### Computed density and volume per atom across crystals of three elements

We calculate density and volume per atom for 9 crystals of three elements with PET-OMAD-S, using UPET, and list them below. The calculations do not produce the mean atomic mass. The formula determines it.

| crystal | density (g/cm³) | mean atomic mass (u) | volume per atom (Å³) |
|---|---|---|---|
| Na2LiSb (P6_3mc) | 2.81 | 43.67 | 25.76 |
| Mg2ZnSn2 (P2/c) | 5.04 | 70.28 | 23.16 |
| TaWMo6 (Pm) | 12.49 | 117.56 | 15.63 |
| Ga2InN3 (Imm2) | 6.49 | 49.38 | 12.63 |
| Zr2HfN3 (Cmcm) | 9.58 | 67.16 | 11.64 |
| LiGaO2 (R3m) | 4.17 | 27.17 | 10.81 |
| ScGaN2 (Fd-3m) | 5.76 | 35.67 | 10.29 |
| ScGaN2 (P-3m1) | 5.76 | 35.67 | 10.29 |
| Li8SnO6 (R-3) | 3.43 | 18.01 | 8.72 |

The volume per atom is largest for Na2LiSb, at 25.76 Å³, and smallest for Li8SnO6, at 8.72 Å³. As a rule, where the volume per atom is larger, the mean atomic mass is higher too.

Not every pair follows the rule. The volume per atom of Na2LiSb is larger than that of TaWMo6, 25.76 Å³ against 15.63 Å³, yet its mean atomic mass, 43.67 u, is lower than that of TaWMo6, 117.56 u. The 4 crystals that contain gallium have a mean volume per atom of 11.00 Å³, the rest 16.98 Å³.